## Crystals of three elements, with calculated Young's modulus and elastic constant C33

The table lists 11 crystals of three elements with their Young's modulus and elastic constant C33. All values were calculated with PET-MAD-S 1.6 in UPET.

| crystal | structure | Young's modulus (GPa) | C33 (GPa) |
|---|---|---|---|
| ZnTlGe | P6_3mc | 27 | 63.36 |
| RbSnAs | P6_3mc | 39 | 45.11 |
| MgCdSe2 | P-6m2 | 41 | 73.71 |
| LiGaSe2 | I-42d | 47 | 55.12 |
| LiLaGa3 | I-4m2 | 98 | 90.53 |
| Y5GaN6 | P3m1 | 137 | 263.74 |
| Ru4SiSn3 | R3 | 170 | 262.75 |
| Lu2InN3 | I4/mmm | 312 | 333.09 |
| Ta5NbC6 | P-3m1 | 346 | 360.53 |
| ZrW2C3 | P-3m1 | 376 | 441.27 |
| Hf3MoC4 | R-3m | 413 | 417.41 |

As a rule, a higher Young's modulus comes with a higher elastic constant C33. The trend is clear but not strict. Against the trend, the elastic constant C33 of RbSnAs is lower than that of ZnTlGe, at 45.11 GPa against 63.36 GPa. This holds although the Young's modulus of RbSnAs is higher, at 39 GPa against 27 GPa. Split the table by whether the crystals contain carbon. The 3 that do have a mean elastic constant C33 of 406.40 GPa. The others average 148.43 GPa.